Computed density and elastic constant C33 of selected crystals of four elements

UPET calculations at the PET-OMat-S level gave the density and elastic constant C33 of 16 crystals of four elements shown in the table.

| crystal | structure | density (g/cm³) | C33 (GPa) |
|---|---|---|---|
| Sm2AgAuSb4 | P-4m2 | 9.01 | 77.32 |
| MnFe3Ni2Pd2 | P4mm | 8.98 | 182.72 |
| MnCr3GaSn | P4mm | 8.32 | 145.72 |
| InAg2BiSb2 | R3m | 7.87 | 51.09 |
| Fe2SnPbO6 | P4/mmm | 7.40 | 218.24 |
| LaScBi2O6 | R3 | 7.28 | 106.22 |
| CrFeNi2P2 | P-62m | 7.07 | 240.82 |
| La2TiRuO6 | R-3 | 6.98 | 220.09 |
| FeAgSeO | R3m | 6.72 | 101.02 |
| Ce2AlFeO6 | P4/mmm | 6.70 | 239.31 |
| NaCuHgTe2 | P-4m2 | 6.11 | 50.98 |
| CaCoNiGe2 | I-4m2 | 6.08 | 134.34 |
| NbVSiN | R3m | 6.02 | 260.26 |
| Mn3ZnAl5Cu3 | P4mm | 5.83 | 144.69 |
| AlBiAsP | P3m1 | 5.02 | 42.74 |
| MgPbTeSe | P3m1 | 4.84 | 36.37 |

Of all crystals in the table, NbVSiN has the highest elastic constant C33, at 260.26 GPa. MgPbTeSe has the lowest, at 36.37 GPa. No clear relation between the elastic constant C33 and the density can be seen in this table.